### Computed volume per atom and density for crystals of space group F-43m that contain carbon

For 13 crystals of space group F-43m that contain carbon, we calculated the volume per atom and density with PBE, using VASP 6.6.1. The results are collected in the table below. The mean atomic mass in the table is not a calculated quantity. It follows directly from the chemical formula.

```
crystal	volume per atom (Å³)	mean atomic mass (u)	density (g/cm³)
Hf5C3	25.32	116.1	7.61
Nb4C	20.56	76.7	6.20
ScPdC4	10.64	33.2	5.19
Zr4C	24.69	75.4	5.07
MnSi4C	13.66	29.9	3.63
Sb4C3	37.91	74.7	3.27
SiC5	9.52	14.7	2.56
Si4C	16.74	24.9	2.47
Si4C3	14.68	21.2	2.40
Li2GaC6	12.06	17.3	2.38
BC5	8.46	11.8	2.32
B5C2	8.66	11.2	2.14
Si2C	17.78	22.7	2.12
```

Crystals with a higher density mostly show a higher mean atomic mass too, although not every pair need follow this. One exception is given by SiC5 and Si2C: the density is higher for SiC5 (2.56 g/cm³) than for Si2C (2.12 g/cm³), while the mean atomic mass is lower for SiC5 (14.7 u) than for Si2C (22.7 u). Since density is the mean atomic mass divided by the volume per atom, the more spacious packing of Si2C (17.78 Å³, against 9.52 Å³ for SiC5) explains why it is less dense despite its heavier atoms.